The table gives calculated Young's modulus, Debye temperature, mean nearest-neighbour distance and elastic constant C12 for 14 crystals of four elements. The calculations were done in SevenNet at the SevenNet-0 level.

```
crystal	Young's modulus (GPa)	elastic Debye temperature (K)	mean nearest-neighbour distance (Å)	C12 (GPa)
KSrNb2O6 (P4/mmm)	215	568.4	2.1988	141.47
ZrNbCrN3 (I4mm)	258	554.7	2.0954	288.30
ZrHf2NbO8 (R3m)	255	507.4	2.1825	153.98
Al3CoNiRu (P4mm)	160	429.2	2.5092	180.31
HfTiAsC (P4/mmm)	220	422.3	2.4438	183.23
GaAgSn2O6 (R3)	126	377.3	2.0651	135.56
TaWCN (P3m1)	247	373.5	2.2135	284.86
Sr2TiN2Cl2 (I4/mmm)	83	356.4	2.4187	66.60
ScInCu2O4 (P-3m1)	91	349.5	1.9279	79.03
ScInCdO4 (R3m)	94	341.8	2.1361	129.33
TiNb2Co8Mo (P3m1)	135	339.2	2.4706	174.28
MoSn3TeS7 (R3m)	35	197.6	2.5380	19.42
NiCu2PbS4 (I-4)	29	171.8	2.2979	60.47
CsAuC2N2 (R-3)	12	122.2	1.6610	6.84
```

Most of the time, the crystals whose Debye temperature is higher are also the ones whose Young's modulus is higher. Al3CoNiRu and TaWCN depart from this pattern. The Debye temperature is higher for Al3CoNiRu (429.2 K) than for TaWCN (373.5 K), yet the Young's modulus of Al3CoNiRu, at 160 GPa, is lower than the 247 GPa found for TaWCN. Sr2TiN2Cl2 compared with TiNb2Co8Mo does not follow the tendency either. With 356.4 K against 339.2 K, Sr2TiN2Cl2 has the higher Debye temperature, yet Sr2TiN2Cl2 has a Young's modulus of 83 GPa, which is lower than the 135 GPa we got for TiNb2Co8Mo. GaAgSn2O6 and TaWCN have nearly the same Debye temperature (377.3 K and 373.5 K), but their Young's moduli are clearly different (126 GPa and 247 GPa).